The following 13 crystals of space group Pm-3m that contain hydrogen were calculated with PET-OMAD-S in UPET 0.3.1, and the table reports their Young's modulus and mean nearest-neighbour distance.

| crystal | Young's modulus (GPa) | mean nearest-neighbour distance (Å) |
|---|---|---|
| K4HI3 | 17 | 3.426 |
| Cs3RbH4 | 17 | 3.088 |
| K4HCl3 | 26 | 3.081 |
| K4H3Br | 24 | 3.040 |
| CsRb3H4 | 18 | 3.017 |
| CsK3H4 | 18 | 2.914 |
| Li4HI3 | 36 | 2.857 |
| K3NaH4 | 28 | 2.723 |
| KNa3H4 | 36 | 2.529 |
| Li4H3I | 41 | 2.504 |
| Na4HF3 | 71 | 2.336 |
| Na3LiH4 | 45 | 2.320 |
| LiNi3H4 | 245 | 1.827 |

- A higher Young's modulus usually goes with a smaller mean nearest-neighbour distance in this table.
- The trend does not hold for K4HCl3 and CsK3H4. Although the Young's modulus of K4HCl3 is higher (26 GPa compared with 18 GPa), its mean nearest-neighbour distance of 3.081 Å is larger than the 2.914 Å of CsK3H4.
- For the 4 entries that contain lithium, the Young's modulus averages 92 GPa. The corresponding mean for the other entries is 28 GPa.